### Calculated ionisation energy, electron affinity and band gap of films that contain oxygen

For 9 films that contain oxygen, the ionisation energy, electron affinity and band gap given here were obtained from PBE0@PBE calculations carried out with GPAW 26.7.0. Each structure entered these calculations after a prior relaxation with PBE.

```
crystal,crystal structure,film,ionisation energy (eV),electron affinity (eV),band gap (eV)
Ta2O5(010),Pmmn,13.1 Å,7.2,3.727,3.51
Zn3SO2(110),Cmc2_1,10.4 Å,7.9,4.148,3.80
GeSnO4(010),P2_1/c,4.7 Å,9.9,5.713,4.22
SiO2(100),P4_12_12,12.7 Å,8.7,3.655,5.04
NbInO4(001),P2/c,10.4 Å,8.4,3.338,5.06
LaYO3(010),P2_1/m,7.6 Å,5.9,0.818,5.06
BAsO4(100),I-4,4.6 Å,8.1,2.663,5.41
MgBe3O4(010),Cm,4.3 Å,7.5,1.537,5.99
La2O3(0001),P-3m1,6.2 Å,7.1,1.004,6.14
```

At one end of the range stands La2O3(0001), whose band gap of 6.14 eV is the largest in the table, and at the other end Ta2O5(010), with 3.51 eV. In general, a larger band gap goes along with a smaller electron affinity in this set.

GeSnO4(010) and Ta2O5(010) go against this: GeSnO4(010) has the larger band gap of the two (4.22 eV against 3.51 eV), yet its electron affinity is larger (5.713 eV against 3.727 eV). The comparison of MgBe3O4(010) with LaYO3(010) yields an exception too, because the band gap of MgBe3O4(010) is larger (5.99 eV against 5.06 eV) and yet its electron affinity is larger, 1.537 eV as opposed to 0.818 eV for LaYO3(010). Similar band gaps, 5.04 eV for SiO2(100) and 5.06 eV for LaYO3(010), go here with distinctly different electron affinities, 3.655 eV and 0.818 eV.